### Crystals that contain cobalt: formation energy and mean nearest-neighbour distance

This table lists 14 crystals that contain cobalt. For each one it gives the formation energy and mean nearest-neighbour distance. All values were calculated with PBEsol in VASP.

| crystal | structure | formation energy (eV/atom) | mean nearest-neighbour distance (Å) |
|---|---|---|---|
| AlCo4SiO8 | F-43m | -1.61 | 1.795 |
| CrCoO4 | Pnma | -1.48 | 1.707 |
| CoBiO3 | P4mm | -1.10 | 1.953 |
| Hf3Co3Si2Ge | P-6 | -0.82 | 2.489 |
| ZrCoNi5Si6 | Cmm2 | -0.67 | 2.362 |
| Co2Ni4PtIrSi8 | Cm | -0.64 | 2.293 |
| Co3Pt2Si10 | I4/mmm | -0.57 | 2.326 |
| Ta3Co3SiGe2 | P-6 | -0.50 | 2.425 |
| Al3CoRh4 | P3m1 | -0.46 | 2.507 |
| Co2NiPtSi2Ge2 | I4mm | -0.36 | 2.390 |
| Co2Ag5Pd2Sn3 | P3m1 | -0.02 | 2.621 |
| CoNi2Cu3 | P3m1 | 0.03 | 2.456 |
| MnFe5Co2Pd2 | Amm2 | 0.09 | 2.418 |
| CoCuPdSn | P3m1 | 0.17 | 2.431 |

Put the formation energy next to the mean nearest-neighbour distance. Mostly, when one goes up, so does the other. The trend isn't perfect. Compare Co2NiPtSi2Ge2 with Hf3Co3Si2Ge. Formation energy: -0.36 eV/atom and -0.82 eV/atom. Mean nearest-neighbour distance: 2.390 Å and 2.489 Å. So Co2NiPtSi2Ge2 has the higher formation energy, but its mean nearest-neighbour distance is smaller.